This table gives calculated formation energy and band gap for 8 crystals that contain oxygen. The method is PBE, and the calculations were done in CP2K. The mean atomic mass is taken from the formula of each crystal. It is not a result of the calculations.

```json
[
  {"crystal": "TiO2 (Pbca)", "formation energy (eV/atom)": -3.0227, "mean atomic mass (u)": 26.62, "band gap (eV)": 2.30},
  {"crystal": "Hf2TiGeO8 (P-42m)", "formation energy (eV/atom)": -2.9170, "mean atomic mass (u)": 50.46, "band gap (eV)": 2.82},
  {"crystal": "CsHf2InO6 (P4/mmm)", "formation energy (eV/atom)": -2.4527, "mean atomic mass (u)": 70.07, "band gap (eV)": 0.15},
  {"crystal": "HfTiSn2O6 (Pmm2)", "formation energy (eV/atom)": -2.3899, "mean atomic mass (u)": 55.98, "band gap (eV)": 1.60},
  {"crystal": "YFeO3 (cubic perovskite)", "formation energy (eV/atom)": -2.1884, "mean atomic mass (u)": 38.55, "band gap (eV)": 0.00},
  {"crystal": "Sr2RuSnO6 (I4/m)", "formation energy (eV/atom)": -1.8791, "mean atomic mass (u)": 49.10, "band gap (eV)": 0.00},
  {"crystal": "ReMoTeO9 (Amm2)", "formation energy (eV/atom)": -1.3453, "mean atomic mass (u)": 46.15, "band gap (eV)": 0.00},
  {"crystal": "NbSn2BiO6 (P4/mmm)", "formation energy (eV/atom)": -1.2124, "mean atomic mass (u)": 63.53, "band gap (eV)": 0.00}
]
```

There is a broad trend in the table. A larger band gap tends to go with a lower formation energy, though not in every case. Hf2TiGeO8 and TiO2 go against this. Although Hf2TiGeO8 has the larger band gap of the two (2.82 eV and 2.30 eV), its formation energy of -2.9170 eV/atom is higher than the -3.0227 eV/atom of TiO2. Crystals that contain titanium, 3 in all, average 2.24 eV in band gap, against 0.03 eV for the rest.